**Calculated maximum atomic spin moment and density of states near the Fermi level for films that contain cobalt**

The table lists 9 films that contain cobalt with their maximum atomic spin moment and density of states near the Fermi level. Every value comes from my r2SCAN calculations in VASP. Before these calculations I had relaxed the crystal structures with PBE.

```
crystal        crystal structure                     film  max. spin moment of an atom (μB)  DOS within 0.2 eV of the Fermi level (states/eV per atom)
CoAuSe4(010)              P2_1/c                   12.0 Å                              1.51                                                        0.4
Co2Ir4P3(111)                  –  10 Å, Co at the surface                              1.66                                                        0.6
Co2Cu4Ag(100)               C2/m                   15.8 Å                              2.01                                                        0.5
Co3Ag(100)                I4/mmm                    5.5 Å                              2.06                                                        0.8
CoNiCu(010)                 Imm2                    9.0 Å                              2.06                                                        0.8
CoAg(10-10)                 R-3m                    3.9 Å                              2.12                                                        0.7
Co2Pd(11-20)           CdI2 type                    3.9 Å                              2.12                                                        0.9
CoNi3Pd2(010)               Amm2                    5.6 Å                              2.20                                                        1.1
Fe3CoNi2(010)               C2/m                    5.4 Å                              3.17                                                        0.8
```

There is a loose tendency for crystals with a higher density of states near the Fermi level to have a larger maximum atomic spin moment too. I'd point out Co3Ag(100) and CoAg(10-10) as a counterexample. Co3Ag(100) has a density of states near the Fermi level of 0.8 states/eV per atom and CoAg(10-10) one of 0.7 states/eV per atom, while their maximum atomic spin moments are 2.06 μB and 2.12 μB, so the maximum atomic spin moment of Co3Ag(100) is smaller. A further case is Co2Pd(11-20) compared with Fe3CoNi2(010). With 0.9 states/eV per atom against 0.8 states/eV per atom, Co2Pd(11-20) has a higher density of states near the Fermi level, though its maximum atomic spin moment is smaller, at 2.12 μB for Co2Pd(11-20) and 3.17 μB for Fe3CoNi2(010). Split by whether they contain nickel, the crystals give mean maximum atomic spin moments of 2.48 μB (those 3) and 1.91 μB (the rest).